# Computed outward shift of the neighbours and maximum shift of a host atom for a set of zirconium vacancies

Table 1 gives calculated values of outward shift of the neighbours and maximum shift of a host atom for 8 zirconium vacancies. The calculations used EAM and were run in LAMMPS 22 Jul 2025.

| crystal | crystal structure | defect | mean outward shift of neighbours (Å) | max. shift of a host atom (Å) |
|---|---|---|---|---|
| ZrMo2 | cubic Laves | Zr vacancy, cell of 23 atoms | 0.01 | 0.01 |
| ZrW2 | I4_1/amd | Zr vacancy, −2.4% biaxial strain in the (001) plane, cell of 23 atoms | 0.00 | 0.03 |
| ZrNi5 | F-43m | Zr vacancy, cell of 23 atoms | -0.02 | 0.03 |
| Zr | P6/mmm | Zr vacancy (14-fold site), cell of 35 atoms | -0.01 | 0.05 |
| ZrAl2 | P6_3/mmc | Zr vacancy, cell of 35 atoms | -0.02 | 0.07 |
| ZrNi2 | cubic Laves | Zr vacancy, cell of 23 atoms | -0.03 | 0.14 |
| ZrNi3 | P6_3/mmc | Zr vacancy, cell of 23 atoms | -0.11 | 0.17 |
| ZrAl3 | I4/mmm | Zr vacancy, cell of 35 atoms | -0.12 | 0.67 |

The data show a tendency for the maximum shift of a host atom and the outward shift of the neighbours to move in opposite directions. A crystal with a larger maximum shift of a host atom mostly has a smaller outward shift of the neighbours. One exception concerns the Zr vacancy in Zr and the Zr vacancy in ZrNi5. Of the two, the Zr vacancy in Zr has the larger maximum shift of a host atom, at 0.05 Å compared with 0.03 Å. Its outward shift of the neighbours of -0.01 Å is nevertheless larger than the -0.02 Å found for the Zr vacancy in ZrNi5. Of the crystals listed, the Zr vacancy in ZrAl3 has the largest maximum shift of a host atom, at 0.67 Å. The smallest maximum shift of a host atom belongs to the Zr vacancy in ZrMo2, at 0.01 Å.